# Computed volume per atom, formation energy and band gap for crystals that contain fluorine

The table lists the volume per atom, formation energy and band gap of 13 crystals that contain fluorine, as calculated with PBE+D3(BJ) in VASP 6.6.1.

```
crystal	structure	volume per atom (Å³)	formation energy (eV/atom)	band gap (eV)
KMgF3	cubic perovskite	12.881	-3.3701	7.179
LiYI2F2	R3m	24.959	-2.5058	1.453
VOF3	Pnc2	13.805	-2.4906	2.164
BiF3	P6_3/mmc	13.029	-2.4457	5.202
NaLuH2F2	R3m	12.822	-2.0343	4.230
GaCuF4	Cmmm	12.669	-1.9487	0.000
SrBiS2F	P4/nmm	22.575	-1.9111	0.858
AgF2	Pbca	14.311	-1.1084	0.000
LiBiNF	R3m	14.424	-1.0280	1.448
SbI3Cl5F3	P1	29.948	-1.0058	1.292
NbSbF	R3m	18.846	-0.9938	0.000
Cu4C2N3F3	P-62m	13.247	0.3474	0.000
Au4C2N3F3	P-62m	15.691	0.5412	0.000
```

The highest formation energy in the table is found for Au4C2N3F3 (0.5412 eV/atom), the lowest for KMgF3 (-3.3701 eV/atom). In general, the formation energy is lower where the band gap is larger.

One exception is given by SbI3Cl5F3 and GaCuF4, with values of band gap of 1.292 eV and 0.000 eV and values of formation energy of -1.0058 eV/atom and -1.9487 eV/atom. Here the crystal with the larger band gap, SbI3Cl5F3, has the higher formation energy. A further exception is given by BiF3 and LiYI2F2: the band gap of BiF3 is larger (5.202 eV against 1.453 eV), yet its formation energy is higher (-2.4457 eV/atom against -2.5058 eV/atom). Among the listed crystals, 3 contain nitrogen. Their mean formation energy is -0.0465 eV/atom, compared with -1.9814 eV/atom for the rest.